**Formation energy and density of states near the Fermi level across a set of crystals that contain zirconium**

Calculated with PBEsol in VASP, the formation energy and density of states near the Fermi level of 9 crystals that contain zirconium are collected in the table below.

| crystal | structure | formation energy (eV/atom) | DOS within 0.2 eV of the Fermi level (states/eV per atom) |
|---|---|---|---|
| ZrV2 | I4/mmm | 0.097 | 1.268 |
| ZrSi3Ge2C2 | R3m | 0.089 | 0.387 |
| Zr2NbVSi4 | Pmm2 | -0.452 | 0.650 |
| Zr2VN | P6_3/mmc | -0.739 | 0.996 |
| Zr3PtSi4 | Pm | -0.777 | 0.498 |
| ZrHfSnS6 | P3m1 | -0.936 | 0.396 |
| ZrHfC2 | Pmmn | -0.981 | 0.145 |
| ZrHf2CN2 | P-3m1 | -1.696 | 0.272 |
| Zr2Hf3N5 | R-3m | -1.983 | 0.311 |

- In general, a higher formation energy goes with a higher density of states near the Fermi level in this table.
- Compare ZrSi3Ge2C2 and Zr2VN. Although the formation energy of ZrSi3Ge2C2 is higher (0.089 eV/atom against -0.739 eV/atom), its density of states near the Fermi level (0.387 states/eV per atom) is lower than the 0.996 states/eV per atom of Zr2VN.
- Likewise, ZrHfC2 has a higher formation energy than Zr2Hf3N5 (-0.981 eV/atom and -1.983 eV/atom, respectively), but the density of states near the Fermi level of ZrHfC2 is lower, at 0.145 states/eV per atom against 0.311 states/eV per atom.

Calculations of this kind do not show whether all of these crystals can be made, and some exist only on paper.